Below are calculated values of the effective electron mass and mean nearest-neighbour distance for 8 crystals that contain yttrium. The method throughout was r2SCAN, run in the unnamed code. No calculation was needed for the mean atomic mass, which is fixed by the formula.

```
crystal      structure  electron mass (mₑ)  mean nearest-neighbour distance (Å)  mean atomic mass (u)
LaYAl2O6        P4/mmm               0.518                               2.0192                 37.78
YGaO3              R-3               0.390                               2.0146                 41.33
La2YSc3O9       P4/mmm               0.681                               2.1723                 43.04
LuYSc2O6          Imm2               0.631                               2.1002                 44.98
Y2ScInN4            Cm               0.392                               2.3117                 49.20
Cs2YAgF6         Fm-3m               0.535                               2.4135                 57.66
Y3ZnTlP4         P-43m               0.635                               2.6309                 73.37
Li2YSbTeSe3         Pm               0.336                               2.7720                 73.63
```

Mean nearest-neighbour distance and mean atomic mass broadly go together here: a larger mean nearest-neighbour distance usually comes with a higher mean atomic mass. LaYAl2O6 goes against this: its mean nearest-neighbour distance is larger than that of YGaO3 (2.0192 Å against 2.0146 Å), yet its mean atomic mass is lower (37.78 u against 41.33 u). Of the crystals listed, Li2YSbTeSe3 has the largest mean nearest-neighbour distance, at 2.7720 Å, whilst YGaO3 has the smallest, at 2.0146 Å.